Results for films with (001) faces: surface energy and mean nearest-neighbour distance

What follows is a table of 13 films with (001) faces together with their surface energy and mean nearest-neighbour distance, each value calculated with SevenNet-0 in SevenNet.

```
crystal          crystal structure    film  surface energy (J/m²)  mean nearest-neighbour distance (Å)
SnO2(001)                 I4_1/amd  20.8 Å                  1.281                               2.0887
FeP4(001)                     C2/c   8.2 Å                  0.337                               2.1635
ScN(001)                 rock salt  13.4 Å                  1.114                               2.2036
MnP(001)                      Pnma   5.8 Å                  1.466                               2.2542
NiSi(001)                     Pnma   8.5 Å                  1.449                               2.2629
NiRuSiGe(001)                 P2_1  13.9 Å                  1.047                               2.3686
AlCo(001)                    P2_13   4.5 Å                  2.086                               2.3927
Si(001)                   I4_1/amd  22.4 Å                  0.631                               2.4656
PdSi(001)                     Pnma  15.2 Å                  1.134                               2.4687
Fe2NiPt3(001)                 P2/m  19.8 Å                  1.312                               2.5720
MgMnGe(001)                 P4/nmm   6.4 Å                  0.305                               2.5737
ZrNi(001)                     Cmcm  10.1 Å                  1.721                               2.5863
Na2CdFeAs2(001)              P-4m2  14.4 Å                  0.153                               2.8199
```

Among all entries, AlCo(001) shows the highest surface energy and Na2CdFeAs2(001) the lowest surface energy, with values of 2.086 J/m² and 0.153 J/m² respectively. In this table, surface energy and mean nearest-neighbour distance show no clear relation to each other. The 3 crystals that contain iron have a mean surface energy of 0.601 J/m², while the remaining crystals average 1.223 J/m².